r2SCAN calculations performed in the unnamed code provide the work function and mean nearest-neighbour distance of the 11 films with (010) faces collected here.

```json
[
  {"crystal": "InBi(010)", "crystal structure": "Immm", "film": "18.6 Å", "work function (eV)": 4.0, "mean nearest-neighbour distance (Å)": 3.04},
  {"crystal": "AuPtSn8(010)", "crystal structure": "C222", "film": "11.8 Å", "work function (eV)": 4.2, "mean nearest-neighbour distance (Å)": 2.78},
  {"crystal": "NiAuSn8(010)", "crystal structure": "C222", "film": "11.6 Å", "work function (eV)": 4.2, "mean nearest-neighbour distance (Å)": 2.69},
  {"crystal": "TaWSi4(010)", "crystal structure": "–", "film": "8 Å, Si at the surface", "work function (eV)": 4.3, "mean nearest-neighbour distance (Å)": 2.53},
  {"crystal": "Nb2AsP(010)", "crystal structure": "Imm2", "film": "5.1 Å", "work function (eV)": 4.5, "mean nearest-neighbour distance (Å)": 2.51},
  {"crystal": "Ni3Ag2Sn2(010)", "crystal structure": "Cm", "film": "4.0 Å", "work function (eV)": 4.4, "mean nearest-neighbour distance (Å)": 2.45},
  {"crystal": "TiPtSi2(010)", "crystal structure": "Pmc2_1", "film": "4.7 Å", "work function (eV)": 4.8, "mean nearest-neighbour distance (Å)": 2.44},
  {"crystal": "Pd2SiGe(010)", "crystal structure": "Pmc2_1", "film": "6.2 Å", "work function (eV)": 4.3, "mean nearest-neighbour distance (Å)": 2.44},
  {"crystal": "NiPdSi2(010)", "crystal structure": "Pmn2_1", "film": "5.4 Å", "work function (eV)": 5.0, "mean nearest-neighbour distance (Å)": 2.32},
  {"crystal": "Ni2Pd4Si3(010)", "crystal structure": "Amm2", "film": "5.3 Å", "work function (eV)": 4.7, "mean nearest-neighbour distance (Å)": 2.32},
  {"crystal": "TiRuO4(010)", "crystal structure": "Cmmm", "film": "9.9 Å", "work function (eV)": 5.9, "mean nearest-neighbour distance (Å)": 1.91}
]
```

- The mean nearest-neighbour distance ranges from 1.91 Å for TiRuO4(010) to 3.04 Å for InBi(010).
- Mean nearest-neighbour distance and work function are negatively correlated in this set: crystals whose mean nearest-neighbour distance is larger mostly have a smaller work function.
- Compared with Pd2SiGe(010), Nb2AsP(010) combines a larger mean nearest-neighbour distance (2.51 Å versus 2.44 Å) with a larger work function (4.5 eV versus 4.3 eV), contrary to the tendency stated above.